Computed values of ionisation energy and minimum direct gap for sheets that contain zirconium

The following values of ionisation energy and minimum direct gap were obtained from HSE06 calculations in VASP for 14 sheets that contain zirconium. The geometries used here come from a relaxation carried out beforehand with PBE+D3(BJ).

| crystal | form | ionisation energy (eV) | minimum direct gap (eV) |
|---|---|---|---|
| ZrP2H2O6 | 2 layers | 7.7 | 6.1 |
| ZrNCl | single layer | 7.3 | 3.3 |
| ZrSnS4 | single layer | 7.2 | 1.8 |
| Zr2PtSnS8 | 2 layers | 7.0 | 1.9 |
| ZrBrN | single layer | 6.9 | 3.1 |
| ZrHfS4 | single layer | 6.9 | 1.9 |
| ZrS2 | 3 layers | 6.9 | 2.5 |
| ZrSn3Se8 | single layer | 6.5 | 0.9 |
| ZrHf3Se4S4 | single layer | 6.3 | 1.5 |
| ZrSe2 | 2 layers | 6.0 | 1.8 |
| ZrHf3Se8 | 2 layers | 5.9 | 1.1 |
| ZrHfSe4 | 2 layers | 5.9 | 1.0 |
| ZrHf2Se6 | 2 layers | 5.9 | 1.2 |
| ZrGeTe4 | 2 layers | 5.0 | 1.0 |

Among these crystals, the minimum direct gap of ZrP2H2O6 is the largest, at 6.1 eV. That of ZrSn3Se8 is the smallest, at 0.9 eV. As a general tendency, the ionisation energy is higher where the minimum direct gap is larger. One exception concerns ZrHf2Se6 and ZrSn3Se8. The minimum direct gap is larger for ZrHf2Se6 (1.2 eV) than for ZrSn3Se8 (0.9 eV), while the ionisation energy of ZrHf2Se6, at 5.9 eV, is lower than that of ZrSn3Se8, at 6.5 eV.